**Crystals that contain platinum: formation energy, density, mean nearest-neighbour distance and density of states near the Fermi level**

Below are the formation energy, density, mean nearest-neighbour distance and density of states near the Fermi level for 10 crystals that contain platinum, calculated with HSE06 as implemented in the unnamed code.

```
crystal   structure  formation energy (eV/atom)  density (g/cm³)  mean nearest-neighbour distance (Å)  DOS within 0.2 eV of the Fermi level (states/eV per atom)
TiPt         P2_1/m                      -1.050           13.159                                2.693                                                       0.63
CoPtSi2      Pmc2_1                      -0.614            9.903                                2.271                                                       0.11
ZrPtGe2      P4/nmm                      -0.727           10.410                                2.695                                                       0.41
CoPtH6          R-3                       0.085            7.463                                1.655                                                       0.06
NiPtSiGe     Pmn2_1                      -0.561           10.396                                2.363                                                       0.23
PtMo3         Pm-3n                      -0.074           13.169                                2.552                                                       0.67
AgPt5        P4/mmm                      -0.003           19.362                                2.765                                                       0.90
Al2Ni5Pt     I4/mmm                      -0.581            9.480                                2.540                                                       0.18
NiPtSi2      Pmc2_1                      -0.668            9.652                                2.309                                                       0.18
MgGa3Pt        I4mm                      -0.484            7.971                                2.595                                                       0.25
```

AgPt5 has the largest mean nearest-neighbour distance in the table at 2.765 Å, while CoPtH6 has the smallest at 1.655 Å. As a rough rule in this table, the mean nearest-neighbour distance is larger for crystals whose density of states near the Fermi level is higher, although not every pair follows it. The trend breaks for PtMo3 relative to ZrPtGe2, where a higher density of states near the Fermi level (0.67 states/eV per atom rather than 0.41 states/eV per atom) comes with a mean nearest-neighbour distance that is smaller, namely 2.552 Å rather than 2.695 Å.